VASP was used with r2SCAN to calculate the density and volume per atom of 11 elemental crystals. The table gives the results.

| crystal | structure | density (g/cm³) | volume per atom (Å³) |
|---|---|---|---|
| Cr | I4_1/amd | 7.1 | 12.11 |
| Cs | P-1 | 1.8 | 121.45 |
| Te | Pbam | 6.2 | 34.08 |
| Co | R-3m | 8.6 | 11.39 |
| Ni | bcc | 9.3 | 10.49 |
| Au | Pm-3m | 16.2 | 20.25 |
| I | P6_3/mmc | 3.7 | 56.98 |
| Sb | bcc | 7.5 | 27.12 |
| Sc | diamond | 2.3 | 32.39 |
| Y | hcp | 4.4 | 33.55 |
| Ti | fcc | 4.6 | 17.45 |

The volume per atom is largest for Cs and smallest for Ni. The values are 121.45 Å³ and 10.49 Å³. Crystals with a larger volume per atom mostly have a lower density. Check Te and Sc for yourself. Te has the larger volume per atom (34.08 Å³, against 32.39 Å³ for Sc), yet its density (6.2 g/cm³) is higher than that of Sc (2.3 g/cm³). Te has the larger volume per atom, yet it is the denser of the two. Its atoms are heavier on average: 128 u against 45 u for Sc. That accounts for it, since density is mean atomic mass over volume per atom.